We report here the minimum direct gaps of 10 crystals of two elements, as calculated at the LDA level in PySCF 2.15.1. Prior to these calculations, all structures were relaxed with PBEsol. The mean atomic mass is not a calculated quantity but follows directly from the chemical formula.

```
crystal,mean atomic mass (u),minimum direct gap (eV)
Li2O (antifluorite),9.96,5.44
La2O3 (P-3m1),65.16,3.81
CsI (CsCl type),129.91,3.78
GeO2 (I4_1/amd),34.88,2.67
SnC (P3m1),65.36,1.95
TiO2 (P4_2/mnm),26.62,1.73
SnS (Pnma),75.38,0.79
CdTe (zinc blende),120.00,0.61
SiGe3 (P-4m2),61.49,0.57
TiGe (zinc blende),60.25,0.19
```

The minimum direct gap gives no useful indication of the mean atomic mass for the crystals listed here. The 4 crystals that contain oxygen have a mean minimum direct gap of 3.41 eV, compared with 1.31 eV for the remainder. A similar minimum direct gap does not imply a similar mean atomic mass: La2O3 and CsI, at 3.81 eV and 3.78 eV, have mean atomic masses of 65.16 u and 129.91 u respectively. Values of the minimum direct gap range from 0.19 eV for TiGe to 5.44 eV for Li2O.